The table holds 6 crystals that contain aluminium. It lists their effective hole mass and band gap. VASP 6.6.1 was used to compute these with MS2. The geometry of each crystal was first relaxed with PBE. Unlike the other values, the mean atomic mass is not computed. It comes from the formula alone.

```
crystal             hole mass (mₑ)  band gap (eV)  mean atomic mass (u)
Al5As4P (R3m)                0.309          1.784                  46.6
AlGa4N5 (I-4m2)              0.398          1.981                  37.6
Al7InN8 (P3m1)               0.812          1.484                  26.0
Al7BN8 (P3m1)                0.860          4.304                  19.5
BeAl2O4 (Pnma)               1.111          6.586                  18.1
Ba2TaAlO6 (P4/mmm)           1.424          1.035                  57.9
```

The band gap ranges from 1.035 eV to 6.586 eV. The low end is Ba2TaAlO6. The high end is BeAl2O4. The mean atomic mass mostly falls as the band gap grows. A few crystals may break this pattern. Al5As4P and Al7InN8 go against this tendency. Al5As4P has the larger band gap, 1.784 eV against 1.484 eV. Yet its mean atomic mass is higher, 46.6 u against 26.0 u.